### Computed mean nearest-neighbour distance, minimum optical phonon frequency, elastic constant C33 and elastic constant C44 for a set of crystals that contain antimony

The following table holds results for 11 crystals that contain antimony, namely their mean nearest-neighbour distance, minimum optical phonon frequency, elastic constant C33 and elastic constant C44. These were computed with PBEsol in VASP.

| crystal | structure | mean nearest-neighbour distance (Å) | min. optical phonon at Γ (cm⁻¹) | C33 (GPa) | C44 (GPa) |
|---|---|---|---|---|---|
| NaSnSb | P4/nmm | 3.0602 | 46 | 33.3 | 3.2 |
| Li3SbTe3S | R3m | 2.5142 | 26 | 12.8 | 5.5 |
| InAuSb2 | P-4m2 | 2.6925 | 34 | 56.4 | 7.5 |
| RbCdSb | P4/nmm | 3.1803 | 36 | 31.8 | 8.7 |
| InAuSb | P4/nmm | 2.8699 | 49 | 101.0 | 9.2 |
| AlSb | wurtzite | 2.6678 | 44 | 110.0 | 22.6 |
| CaLiSb | P4/nmm | 2.9367 | 78 | 50.6 | 30.5 |
| BaSb2O6 | P-31m | 2.0848 | 91 | 103.2 | 34.6 |
| Al3BSb4 | P-4m2 | 2.5495 | 45 | 102.7 | 39.5 |
| AlB2SbP2 | P3m1 | 2.1196 | 91 | 257.8 | 63.5 |
| CoSb | NiAs type | 2.5514 | 155 | 259.5 | 106.2 |

In this table, a higher elastic constant C44 mostly goes along with a higher elastic constant C33. One exception is CaLiSb compared with InAuSb: its elastic constant C44 is higher, 30.5 GPa against 9.2 GPa, but its elastic constant C33 of 50.6 GPa is lower than the 101.0 GPa of InAuSb.

Taken together, the 3 crystals in the table that contain aluminium have a mean elastic constant C33 of 156.8 GPa. For the other crystals, the mean is 81.1 GPa. The highest elastic constant C33 in the table belongs to CoSb (259.5 GPa), and the lowest to Li3SbTe3S (12.8 GPa).